**Calculated maximum atomic spin moment, density of states near the Fermi level and degree of spin polarisation near the Fermi level of crystals of three elements**

Values of maximum atomic spin moment, density of states near the Fermi level and degree of spin polarisation near the Fermi level are given for 8 crystals of three elements. All were obtained from AM05 calculations performed with Quantum ESPRESSO 7.5. Before these calculations, the structures had been relaxed with r2SCAN.

```
crystal,structure,max. spin moment of an atom (μB),DOS within 0.2 eV of the Fermi level (states/eV per atom),degree of spin polarisation (%)
MnFeBi,P-62m,3.57,0.97,53.8
MnFeSb,P-62m,3.24,0.66,2.2
MnFeAs,P-62m,2.97,0.60,38.0
Fe3Co2Pt,P-3m1,2.88,1.17,73.4
Fe3Co2Ni,P-3m1,2.80,1.21,74.5
FeNi2Pd,R3m,2.78,1.27,70.9
MnFeP,P-62m,2.73,0.68,73.4
RbCuCl3,P6_3/mmc,0.50,0.81,69.9
```

A higher degree of spin polarisation near the Fermi level tends to accompany a higher density of states near the Fermi level, though not in every case. MnFeP departs from this tendency: its degree of spin polarisation near the Fermi level is higher than that of MnFeBi (73.4 % against 53.8 %), yet its density of states near the Fermi level is lower (0.68 states/eV per atom against 0.97 states/eV per atom). The highest and lowest values of the density of states near the Fermi level are those of FeNi2Pd (1.27 states/eV per atom) and MnFeAs (0.60 states/eV per atom).